The table below lists the density and volume per atom of 8 crystals that contain silicon, as calculated with PBEsol in Quantum ESPRESSO 7.5. The column for mean atomic mass requires no calculation, since it is determined by the formula.

| crystal | structure | mean atomic mass (u) | density (g/cm³) | volume per atom (Å³) |
|---|---|---|---|---|
| SnSiO4 | P4_122 | 35.13 | 2.6 | 22.1 |
| Cd4SiS6 | Cc | 60.92 | 4.5 | 22.7 |
| ZrSi2GeO8 | C2/m | 29.00 | 5.1 | 9.4 |
| SnSiO4 | I4_1/a | 35.13 | 6.0 | 9.8 |
| Si5Pb3 | P3m1 | 95.25 | 6.1 | 25.9 |
| Si2Ge3Pb2C | Fmm2 | 87.56 | 6.5 | 22.4 |
| NbMoSiC | Pmn2_1 | 57.24 | 7.4 | 12.9 |
| Co3MoSi3Ge | R3 | 53.70 | 7.4 | 12.0 |

A larger volume per atom is, for the most part, accompanied by a higher mean atomic mass. SnSiO4 (P4_122) and Co3MoSi3Ge form an exception: the larger volume per atom belongs to SnSiO4 (P4_122) (22.1 Å³, compared with 12.0 Å³), whereas its mean atomic mass (35.13 u) is lower than that of Co3MoSi3Ge (53.70 u).

The volume per atom ranges from 9.4 Å³ for ZrSi2GeO8 to 25.9 Å³ for Si5Pb3. For SnSiO4 (P4_122) and Si2Ge3Pb2C, the volumes per atom agree closely, at 22.1 Å³ and 22.4 Å³, whereas the mean atomic masses, 35.13 u and 87.56 u, are clearly distinct.